Computed Debye temperature, elastic constant C33 and mean nearest-neighbour distance across crystals of space group R3m that contain selenium

This table brings together the Debye temperature, elastic constant C33 and mean nearest-neighbour distance of 15 crystals of space group R3m that contain selenium. The numbers come from calculations with PET-OMat-S in UPET.

| crystal | elastic Debye temperature (K) | C33 (GPa) | mean nearest-neighbour distance (Å) |
|---|---|---|---|
| Cd4HgTe4Se | 156 | 61 | 2.81 |
| NaBiSeS | 225 | 56 | 2.91 |
| MnCdSe2 | 180 | 69 | 2.58 |
| Cu4Se3C4SN4 | 277 | 185 | 1.51 |
| Cd4HgSe4S | 178 | 75 | 2.66 |
| HgCdSe2 | 161 | 71 | 2.70 |
| Cd8Te3Se4S | 169 | 66 | 2.69 |
| KVSe2 | 215 | 82 | 2.77 |
| AlCdSbSe | 225 | 87 | 2.58 |
| BeCd4Te4Se | 175 | 75 | 2.69 |
| Mg4Cd4Se3S5 | 238 | 81 | 2.54 |
| Zr2FeRuSe2 | 386 | 225 | 2.54 |
| ZnInAsSe | 240 | 94 | 2.53 |
| CdHg6Te4Se3 | 143 | 61 | 2.79 |
| CrCdSe2 | 133 | 65 | 2.56 |

The elastic constant C33 spans from 56 GPa for NaBiSeS up to 225 GPa for Zr2FeRuSe2. There is a general tendency for a higher elastic constant C33 to come with a higher Debye temperature, with some exceptions. Not every crystal fits, though. NaBiSeS has a Debye temperature of 225 K against 161 K for HgCdSe2, but its elastic constant C33, at 56 GPa, is lower than the 71 GPa of HgCdSe2. For the 10 entries that contain cadmium, the mean elastic constant C33 comes to 71 GPa, while the remaining crystals average 128 GPa.